Results for the volume per atom, density of states near the Fermi level, band gap and density of crystals with the fluorite structure

The table lists the volume per atom, density of states near the Fermi level, band gap and density of 9 crystals with the fluorite structure, calculated with PBE in ABINIT.

| crystal | volume per atom (Å³) | DOS within 0.2 eV of the Fermi level (states/eV per atom) | band gap (eV) | density (g/cm³) |
|---|---|---|---|---|
| MgH2 | 9.0 | 0.075 | 0.0 | 1.6 |
| LuH2 | 10.5 | 0.195 | 0.0 | 9.3 |
| HfH2 | 8.8 | 0.412 | 0.0 | 11.4 |
| TiH2 | 7.2 | 0.582 | 0.0 | 3.8 |
| NbH2 | 7.9 | 0.338 | 0.0 | 6.6 |
| ScH2 | 9.1 | 0.242 | 0.0 | 2.9 |
| VH2 | 6.2 | 0.480 | 0.0 | 4.7 |
| TaAl2 | 20.5 | 1.067 | 0.0 | 6.4 |
| MoSi2 | 16.8 | 0.832 | 0.0 | 5.0 |

The volume per atom ranged from 6.2 Å³ for VH2 to 20.5 Å³ for TaAl2. The values gave no indication of a clear link between the density of states near the Fermi level and the volume per atom.

Calculations with PBE generally overestimate volumes slightly, which leads to slightly low densities.